# Overview of the calculated elastic constant C13 and volume per atom of crystals that contain oxygen

The table reports elastic constant C13 and volume per atom for 9 crystals that contain oxygen. These values were not measured but calculated, with rVV10 in the unnamed code.

| crystal | structure | C13 (GPa) | volume per atom (Å³) |
|---|---|---|---|
| NiIClO8 | R3 | 12.3 | 14.19 |
| NiH2O2 | P-3m1 | 29.5 | 7.89 |
| CuO | P4/nmm | 8.1 | 12.11 |
| GeO | P4/nmm | 13.0 | 15.03 |
| MgH2O2 | P-3m1 | 15.8 | 8.18 |
| NiPtO4 | P-3m1 | 31.5 | 11.10 |
| Pt4SeS3O4 | P3m1 | 43.0 | 15.09 |
| WO2 | R3m | 15.5 | 11.70 |
| La2MnCdO6 | R-3 | 86.0 | 13.35 |

Within this set, the elastic constant C13 cannot be inferred from the volume per atom, as no clear trend connects the two. The highest elastic constant C13 in the table is found for La2MnCdO6 (86.0 GPa), and the lowest elastic constant C13 for CuO (8.1 GPa).